For 11 crystals that contain cobalt, the table gives the volume per atom, degree of spin polarisation near the Fermi level and maximum atomic spin moment that PBE calculations in VASP 6.6.1 yield. The calculations do not produce the mean atomic mass. It follows from the formula. The densities here come from PBE, which usually gives slightly too large volumes and hence slightly too low densities.

```
crystal     structure  volume per atom (Å³)  mean atomic mass (u)  degree of spin polarisation (%)  max. spin moment of an atom (μB)
K2InCoF6        Fm-3m                 16.03                 36.59                            92.59                             2.308
Fe7Co            P2/m                 11.47                 56.23                            29.20                             2.457
Co2NiCu3       P4/mmm                 11.45                 61.20                            59.59                             1.709
FeCo3            Pmm2                 11.06                 58.16                            70.27                             2.464
CoRh        NiAs type                 12.86                 80.92                            28.15                             1.929
ZrCo3Si4         Pmm2                 12.99                 47.55                             8.29                             0.249
Fe2Co2NiPd     P4/mmm                 12.18                 65.78                            68.44                             2.750
TaCoW            P3m1                 15.32                141.24                            14.96                             0.876
Co3Ir          Cmc2_1                 11.96                 92.25                            19.93                             1.736
Co2Cu2N        P4/mmm                 10.99                 51.79                            80.33                             1.706
CoNiPd2          Cmmm                 13.28                 82.62                            77.04                             1.971
```

Of all entries, K2InCoF6 has the largest volume per atom, at 16.03 Å³, and Co2Cu2N the smallest volume per atom, at 10.99 Å³. The volume per atom does not follow the mean atomic mass in any clear way here.